For 6 crystals of space group Cmmm that contain selenium, we calculated the lattice parameter b, density of states near the Fermi level, lattice parameter a and formation energy with LDA in SIESTA, and the results are collected in the table below.

| crystal | b (Å) | DOS within 0.2 eV of the Fermi level (states/eV per atom) | a (Å) | formation energy (eV/atom) |
|---|---|---|---|---|
| ZrSnSe4 | 8.988 | 0.2 | 8.869 | −0.6764 |
| NbCrSe4 | 8.602 | 0.6 | 8.448 | −0.4747 |
| HfSnSe4 | 8.934 | 0.2 | 8.797 | −0.6525 |
| HfTiSe4 | 8.827 | 0.2 | 8.745 | −1.1143 |
| TaSeO | 8.999 | 0.5 | 6.613 | −1.7245 |
| TiSnSe4 | 8.730 | 0.4 | 8.640 | −0.5589 |

With few exceptions, the lattice parameter b is smaller where the formation energy is higher. For ZrSnSe4 and HfTiSe4, the trend does not hold: the formation energy is −0.6764 eV/atom for ZrSnSe4 and −1.1143 eV/atom for HfTiSe4, whereas the lattice parameter b is 8.988 Å and 8.827 Å, respectively, so the lattice parameter b of ZrSnSe4 is larger. Of all entries, TaSeO has the largest lattice parameter b (8.999 Å) and NbCrSe4 the smallest (8.602 Å). Down the group, the lattice parameter b varies non-monotonically (TiSnSe4 8.730 Å, ZrSnSe4 8.988 Å, HfSnSe4 8.934 Å).